**Calculated mean nearest-neighbour distance, bulk modulus and shear modulus for crystals that contain indium**

This memo reports mean nearest-neighbour distance, bulk modulus and shear modulus for 8 crystals that contain indium. All values come from SevenNet-l3i5 calculations in SevenNet.

```
crystal               mean nearest-neighbour distance (Å)  bulk modulus (GPa)  shear modulus (GPa)
ScZn2Al2InO8 (Pm)                                    1.96              165.93                 61.8
Ga4InN5 (Imm2)                                       1.99              161.97                 79.2
AlInCu2O4 (C2/m)                                     1.91              147.54                 51.9
Ti3InO6 (R3)                                         2.00              117.49                 46.0
GaInAsN (I2_12_12_1)                                 2.18               71.81                 25.8
Ga2InAs3 (P6_3mc)                                    2.54               51.87                 26.2
Al2In4Sb3N3 (Cm)                                     2.25               39.37                 12.2
InBiF4 (Cmmm)                                        2.33               13.18                  6.5
```

In general, where the mean nearest-neighbour distance is larger, the bulk modulus is lower. ScZn2Al2InO8 and AlInCu2O4 go the other way. ScZn2Al2InO8 has the larger mean nearest-neighbour distance, 1.96 Å against 1.91 Å, and still its bulk modulus is higher, 165.93 GPa against 147.54 GPa. Ga2InAs3 has the largest mean nearest-neighbour distance in the table, at 2.54 Å, and AlInCu2O4 the smallest, at 1.91 Å.